**Crystals of four elements: minimum optical phonon frequency, volume per atom, formation energy and maximum zone-centre phonon frequency without LO shift**

Listed here are 10 crystals of four elements with their minimum optical phonon frequency, volume per atom, formation energy and maximum zone-centre phonon frequency without LO shift, calculated with PBE+D3(BJ) in VASP.

| crystal | min. optical phonon at Γ (cm⁻¹) | volume per atom (Å³) | formation energy (eV/atom) | max. phonon at Γ, no LO shift (cm⁻¹) |
|---|---|---|---|---|
| SbAsTeSe2 (R3m) | 52.5 | 25.687 | -0.118 | 208.50 |
| NbPtSe2S2 (P2/m) | -142.7 | 20.395 | -0.544 | 316.54 |
| AgBiSbI (R3m) | 49.8 | 30.172 | -0.174 | 151.78 |
| ZrTiI2N2 (Pmm2) | 39.7 | 22.176 | -1.452 | 653.23 |
| CdMoTeO6 (P-42_1m) | 48.1 | 14.152 | -1.571 | 929.69 |
| Al2GaBN4 (Cm) | 117.8 | 9.451 | -0.766 | 903.68 |
| ZnCdSeS (P3m1) | 41.4 | 23.771 | -0.624 | 277.93 |
| Bi2Sb2Te3S3 (R3m) | 21.0 | 28.290 | -0.306 | 239.54 |
| PtSnSeS3 (Pm) | 97.7 | 20.789 | -0.479 | 322.62 |
| LiYNCl (R3m) | 124.6 | 15.882 | -1.699 | 458.52 |

The formation energy is highest for SbAsTeSe2 and lowest for LiYNCl. Crystals with a higher formation energy mostly have a lower maximum zone-centre phonon frequency without LO shift. Al2GaBN4 and LiYNCl go against this tendency. The formation energy of Al2GaBN4 is higher (-0.766 eV/atom against -1.699 eV/atom), yet its maximum zone-centre phonon frequency without LO shift is higher (903.68 cm⁻¹ against 458.52 cm⁻¹). Crystals that contain antimony (3 of them) have a mean formation energy of -0.199 eV/atom, compared with -1.019 eV/atom for the others. Negative values in the table denote imaginary phonon frequencies. An imaginary frequency shows that the structure is not stable in this form. These calculations do not show whether all of these crystals can be made. Some exist only on paper.